Below you will find 14 crystals of space group P-6m2. Their bulk modulus and elastic constant C44 were calculated with MACE-MPA-0, and MACE 0.3.16 was the program used.

```
crystal,bulk modulus (GPa),C44 (GPa)
Fe3Mo3Sn2,118,30.41
La2ZnGaNi8,121,51.20
Li2SnPbO4,75,35.57
InNi2Ag,95,30.48
Nb2WCN2,300,85.11
Na2LiSbO4,61,33.17
TaNb4N5,406,131.74
Mn6NiIr,152,70.74
Ni3Pd,194,65.36
Ti4AlInP2,114,89.84
Mg2PCl,53,27.13
AgAu2Sn3,63,16.54
BaLaZn2Ge2,48,26.92
Ag3Au3Sn2,75,14.68
```

One trend stands out: when the bulk modulus is higher, the elastic constant C44 is in most cases higher too. Not every pair follows it. Compare Fe3Mo3Sn2 and Li2SnPbO4: the bulk modulus of Fe3Mo3Sn2 is 118 GPa, that of Li2SnPbO4 is 75 GPa, but for the elastic constant C44 we find 30.41 GPa for Fe3Mo3Sn2 and 35.57 GPa for Li2SnPbO4, so the elastic constant C44 of Fe3Mo3Sn2 is lower. Here is another way to group the data. Taking only the 3 crystals that contain silver, the mean elastic constant C44 is 20.57 GPa. All the others give 58.84 GPa.